## Crystals of space group I4/mcm that contain fluorine: minimum optical phonon frequency and lattice parameter a

In the following table, 7 crystals of space group I4/mcm that contain fluorine are compared by their minimum optical phonon frequency and lattice parameter a. These values come from calculations with PBEsol in Quantum ESPRESSO 7.5.

```
crystal,min. optical phonon at Γ (cm⁻¹),a (Å)
LiHF2,-101.09,4.8704
NaHF2,98.16,5.1925
KHF2,102.99,5.6158
CsHF2,49.09,6.1111
KClF4,60.29,6.1205
KBrF4,63.90,6.1820
KIF4,55.82,6.3152
```

The lattice parameter a and the minimum optical phonon frequency do not seem to be related in any clear way for these crystals. The table uses negative numbers to mark imaginary phonon frequencies. When such a frequency appears, the structure cannot be stable in this form.